Table of band gap, effective electron mass and density for crystals of four elements

Below are 6 crystals of four elements with their band gap, effective electron mass and density. All values were calculated with LDA using VASP.

| crystal | structure | band gap (eV) | electron mass (mₑ) | density (g/cm³) |
|---|---|---|---|---|
| ZrSnPb2O6 | Pmm2 | 2.26 | 0.33 | 8.70 |
| La2AlGaO6 | R-3 | 4.23 | 1.23 | 7.13 |
| CdHgC2N4 | R-3m | 1.34 | 0.64 | 6.25 |
| GaIn2AsP2 | P3m1 | 0.38 | 0.03 | 5.05 |
| MgSn2I3Br3 | P-31m | 1.35 | 0.29 | 4.96 |
| ScAl2InAs4 | P3m1 | 0.51 | 0.92 | 4.29 |

Among these, La2AlGaO6 has the largest band gap (4.23 eV) and GaIn2AsP2 has the smallest band gap (0.38 eV). In most cases, the crystals with a higher density also show a larger band gap. ZrSnPb2O6 doesn't follow this tendency: its density is higher than that of La2AlGaO6 (8.70 g/cm³ against 7.13 g/cm³), yet its band gap is smaller (2.26 eV against 4.23 eV).

Keep in mind that LDA usually underestimates volumes a little. The densities are then slightly higher than measured.